I calculated the net spin moment per atom and Fermi velocity of 16 crystals that contain nickel with PBEsol, using FLEUR, and collected the results in the table below. The geometries were relaxed with r2SCAN in a separate step before I ran these calculations. The mean atomic mass is not a result of the calculations. It follows directly from each formula.

```
crystal                net moment per atom (μB)  mean Fermi velocity (×10⁵ m/s)  mean atomic mass (u)
MnGaNi2 (Heusler)                          1.01                             4.1                    61
FeNi (P4/mmm)                              1.63                             4.5                    57
NbCo2Ni (P4/mmm)                           0.19                             2.4                    67
NiAgO2 (R-3m)                              0.20                             2.4                    50
Ni3Pt (Cu3Au type)                         0.61                             2.6                    93
NiO (rock salt)                            0.77                             3.2                    37
Fe2NiSn (F-43m)                            1.29                             3.4                    72
AlCoNi (half-Heusler)                      0.55                             1.7                    48
LiNiO2 (R-3m)                              0.25                             1.6                    24
MnAlNi2 (Heusler)                          1.02                             4.2                    50
CoNi3 (Cu3Au type)                         0.91                             2.2                    59
CoNiCuIr (P3m1)                            0.70                             2.8                    93
Ni2CuAg (F-43m)                            0.13                             1.7                    72
NiAuO2 (R-3m)                              0.22                             2.7                    72
NaNiO2 (C2/m)                              0.25                             1.4                    28
FeNi2Pd (R3m)                              1.08                             2.6                    70
```

On the whole, a higher Fermi velocity goes with a larger net spin moment per atom in this table. This does not hold for NiAuO2 and CoNi3: NiAuO2 has the higher Fermi velocity of the two, 2.7 ×10⁵ m/s against 2.2 ×10⁵ m/s, and still the smaller net spin moment per atom, 0.22 μB against 0.91 μB. NbCo2Ni is a further exception when compared with LiNiO2. Its Fermi velocity of 2.4 ×10⁵ m/s is higher than the 1.6 ×10⁵ m/s of LiNiO2, and still its net spin moment per atom of 0.19 μB is smaller than the 0.25 μB of LiNiO2. Of all the crystals here, FeNi has the largest net spin moment per atom (1.63 μB) and Ni2CuAg the smallest net spin moment per atom (0.13 μB).